# A comparison of Poisson's ratio, shear modulus, density and formation energy across crystals of space group Ama2

The following table lists 12 crystals of space group Ama2 together with their Poisson's ratio, shear modulus, density and formation energy, values that were obtained from MACE-MPA-0 calculations carried out in MACE.

| crystal | Poisson's ratio | shear modulus (GPa) | density (g/cm³) | formation energy (eV/atom) |
|---|---|---|---|---|
| ZnCdSn2Sb4 | 0.379 | 10.2 | 5.5 | −0.02 |
| MgGeSbAs | 0.393 | 9.9 | 4.2 | −0.12 |
| CdCu2GeTe4 | 0.366 | 11.2 | 5.7 | −0.16 |
| VMnBe | 0.319 | 75.6 | 5.9 | −0.19 |
| TaNb2Sb | 0.318 | 88.9 | 10.9 | −0.24 |
| AlCuTe2 | 0.318 | 19.9 | 5.1 | −0.34 |
| In2CdTe2Se2 | 0.287 | 12.3 | 5.3 | −0.49 |
| AlInAg2Se4 | 0.378 | 11.6 | 5.1 | −0.50 |
| Zn2GaAgS4 | 0.346 | 21.2 | 4.3 | −0.62 |
| Mg2SiSnN4 | 0.285 | 71.6 | 4.1 | −0.73 |
| GaCd2AgO4 | 0.414 | 16.9 | 6.2 | −1.19 |
| Lu2ScTaO7 | 0.256 | 87.1 | 8.3 | −3.57 |

The highest shear modulus in the table is found for TaNb2Sb, namely 88.9 GPa, and the lowest for MgGeSbAs, namely 9.9 GPa. Broadly speaking, the shear modulus falls as the Poisson's ratio rises in this set, so that crystals with a higher Poisson's ratio mostly show a lower shear modulus. The comparison between VMnBe and In2CdTe2Se2 does not fit this picture. The Poisson's ratio of VMnBe is 0.319, higher than the 0.287 of In2CdTe2Se2, but the shear modulus of VMnBe is higher, at 75.6 GPa compared with 12.3 GPa. For the 4 crystals that contain cadmium, the shear modulus averages 12.6 GPa, whereas for the remaining crystals it averages 48.2 GPa.